Below are 6 crystals with the cubic perovskite structure. Their mean nearest-neighbour distance and minimum optical phonon frequency were computed at the PET-MAD-S 1.6+D3(BJ) level with UPET 0.3.1.

| crystal | mean nearest-neighbour distance (Å) | min. optical phonon at Γ (cm⁻¹) |
|---|---|---|
| KNbO3 | 2.160 | -198.20 |
| NaCdF3 | 2.344 | -135.08 |
| CsCaCl3 | 2.909 | 54.53 |
| CsCdF3 | 2.413 | 83.82 |
| BaZrO3 | 2.269 | 110.39 |
| BaSnO3 | 2.230 | 133.36 |

Sorting by the mean nearest-neighbour distance does not put the minimum optical phonon frequency in any clear order. The two quantities appear unrelated here. Look at the signs of the phonon frequencies in the table. A negative value marks an imaginary frequency. Such a frequency tells us that this form of the structure is not stable.